# Table: maximum gap near the Fermi level, maximum atomic spin moment and distance to the site's neighbours of point defects in crystals that contain silicon

Here you find 14 point defects in crystals that contain silicon, each with its maximum gap near the Fermi level, maximum atomic spin moment and distance to the site's neighbours. These numbers come from PBEsol calculations run in VASP 6.6.1.

| crystal | crystal structure | defect | max. gap near the Fermi level (eV) | max. spin moment of an atom (μB) | mean distance to neighbours (Å) |
|---|---|---|---|---|---|
| Si3Sn3N8 | C2 | Al-doped, cell of 28 atoms | 1.25 | 0.1 | 1.9306 |
| Zr3Si3N8 | R3 | Ge-doped, cell of 28 atoms | 0.54 | 0.1 | 2.3756 |
| Mg3ZnSi4N8 | P1 | 6.25% O | 2.69 | 0.2 | 1.7383 |
| Si2GeSnO8 | Cmmm | Bi-doped, cell of 48 atoms | 0.96 | 0.2 | 2.1412 |
| Si2GeO6 | C2 | 12.5% B | 4.32 | 0.2 | 1.4682 |
| SiCO4 | P2_1 | Ga-doped, cell of 24 atoms | 5.20 | 0.2 | 1.8282 |
| Mg2HfSiO6 | R3 | Sb-doped, cell of 40 atoms | 2.33 | 0.2 | 2.1325 |
| SiSeS | P1 | 8.33% P | 1.67 | 0.3 | 2.2490 |
| ZnCdSiO4 | I2_12_12_1 | P-doped, cell of 28 atoms | 0.67 | 0.3 | 2.2123 |
| Si2SnO6 | C2 | P-doped, cell of 36 atoms | 1.11 | 0.4 | 2.2130 |
| Ca3SiO5 | R3m | N-doped, cell of 27 atoms | 3.21 | 0.4 | 1.7267 |
| Al2SiO5 | Pnma | N-doped, cell of 32 atoms | 3.60 | 0.5 | 1.7080 |
| SiO2 | Ima2 | 12.5% N | 4.17 | 0.5 | 1.6997 |
| HfSiO4 | I4_1/amd | Nb-doped, cell of 36 atoms | 3.39 | 0.8 | 2.1592 |

The maximum gap near the Fermi level and the distance to the site's neighbours tend to move in opposite directions: where the maximum gap near the Fermi level is larger, the distance to the site's neighbours is usually smaller. Ga-doped SiCO4 and N-doped Al2SiO5 go against this tendency. With a maximum gap near the Fermi level of 5.20 eV, Ga-doped SiCO4 is above N-doped Al2SiO5 (3.60 eV), while the distance to the site's neighbours of Ga-doped SiCO4, 1.8282 Å, is larger than that of N-doped Al2SiO5, 1.7080 Å.